The table below gives the surface energy, band gap and density of states near the Fermi level for 10 films that contain aluminium. All values were obtained from PBE calculations carried out in VASP 6.6.1.

| crystal | crystal structure | film | surface energy (J/m²) | band gap (eV) | DOS within 0.2 eV of the Fermi level (states/eV per atom) |
|---|---|---|---|---|---|
| NaAlGe(100) | P4/nmm | 10.5 Å | 0.6 | 0.00 | 0.2 |
| Al2Cu(001) | C2/m | 13.5 Å | 0.7 | 0.00 | 0.3 |
| AlNi(001) | P2_13 | 11.6 Å | 1.8 | 0.00 | 0.3 |
| AlCuPt(010) | Ima2 | 6.5 Å | 1.2 | 0.00 | 0.4 |
| AlNiPtAs(100) | Pmn2_1 | 7.4 Å | 1.2 | 0.00 | 0.5 |
| Al3Ni2(10-10) | P-3m1 | 3.5 Å | 2.1 | 0.00 | 0.7 |
| TiAl2(100) | Cmmm | 7.9 Å | 1.7 | 0.00 | 0.8 |
| Hf2AlNi2(100) | P4/mbm | 10.5 Å | 2.2 | 0.00 | 0.8 |
| Al2CoPtRu2(110) | P4mm | 8.2 Å | 1.9 | 0.00 | 1.0 |
| AlGaCoRu(110) | P4mm | 4.2 Å | 2.0 | 0.00 | 1.5 |

For the majority of entries, a crystal whose surface energy is higher than that of another also has a higher density of states near the Fermi level. For AlNi(001) and AlNiPtAs(100) the trend is reversed: AlNi(001) has the higher surface energy of the two (1.8 J/m² against 1.2 J/m²), while its density of states near the Fermi level is lower (0.3 states/eV per atom against 0.5 states/eV per atom). Values of the surface energy span the interval between 0.6 J/m², found for NaAlGe(100), and 2.2 J/m², found for Hf2AlNi2(100).